# Crystals that contain tin and their calculated volume per atom and formation energy

For 13 crystals that contain tin, the table gives the volume per atom and formation energy. These are calculated values, obtained with PET-MAD-S 1.6 in UPET 0.3.1. Unlike the other columns, the mean atomic mass needs no calculation of this kind, since the formula alone fixes it.

| crystal | structure | volume per atom (Å³) | mean atomic mass (u) | formation energy (eV/atom) |
|---|---|---|---|---|
| HfSn5C6 | P31m | 16.06 | 70.3 | 0.5484 |
| SiSn3C4 | P-43m | 14.46 | 54.0 | 0.5365 |
| Si4Ge4Sn3Pb | P1 | 25.84 | 80.5 | 0.1298 |
| AgAuSn | R3m | 20.40 | 141.2 | 0.0868 |
| SiGe2Sn | Cm | 25.00 | 73.0 | 0.0613 |
| Si11Sn | Cm | 21.23 | 35.6 | 0.0534 |
| Al4SnC2 | R3m | 15.16 | 35.8 | 0.0500 |
| Ge2Sn | Cm | 27.05 | 88.0 | 0.0402 |
| InAuSn2 | P-3m1 | 26.35 | 137.3 | -0.0479 |
| Ag2SnSeS2 | Cmc2_1 | 25.61 | 79.6 | -0.3193 |
| MgIn2SnAs4 | Aem2 | 28.12 | 84.0 | -0.3828 |
| Sr4AlIn3Sn4 | P3m1 | 30.92 | 99.7 | -0.5985 |
| Cs2SnPbBr4Cl2 | I4/mmm | 38.91 | 98.2 | -1.5959 |

If we compare two crystals, the one with the higher formation energy will in most cases have the smaller volume per atom. One exception: Si4Ge4Sn3Pb has a higher formation energy than Al4SnC2 (0.1298 eV/atom against 0.0500 eV/atom), while its volume per atom is larger (25.84 Å³ against 15.16 Å³).

Ge2Sn and Ag2SnSeS2 also go against the tendency. Although Ge2Sn has the higher formation energy (0.0402 eV/atom compared with -0.3193 eV/atom), its volume per atom (27.05 Å³) is larger than that of Ag2SnSeS2 (25.61 Å³). Splitting the table in two, we find a mean formation energy of 0.3783 eV/atom for the 3 crystals that contain carbon and of -0.2573 eV/atom for the rest. The formation energy ranges from -1.5959 eV/atom for Cs2SnPbBr4Cl2 up to 0.5484 eV/atom for HfSn5C6.